Computed effective electron mass and minimum direct gap for a set of crystals with the half-Heusler structure

Using PySCF at the PBEsol level, we calculated the effective electron mass and minimum direct gap of 6 crystals with the half-Heusler structure. The results are tabulated below. Structural relaxation was carried out separately, using r2SCAN, before the properties were calculated. The mean atomic mass in the table is not a calculated result but follows directly from the chemical formula.

```
crystal  electron mass (mₑ)  mean atomic mass (u)  minimum direct gap (eV)
TaIrSi                 0.25                133.75                     1.43
TaRuBi                 0.20                163.67                     0.84
TaIrGe                 0.26                148.60                     1.62
TaRuP                  0.29                104.33                     1.47
TaIrSn                 0.27                163.96                     1.53
TaRuAs                 0.24                118.98                     0.93
```

The effective electron mass ranges from 0.20 mₑ for TaRuBi to 0.29 mₑ for TaRuP. Crystals with a larger effective electron mass generally have a larger minimum direct gap as well, although the trend is not without exceptions.

Compare TaRuP with TaIrGe: the former has the larger effective electron mass, at 0.29 mₑ against 0.26 mₑ, but its minimum direct gap of 1.47 eV is smaller than the 1.62 eV of TaIrGe. Along TaIrSi 0.25 mₑ, TaIrGe 0.26 mₑ, TaIrSn 0.27 mₑ, one element moves down its group and the effective electron mass grows at each step.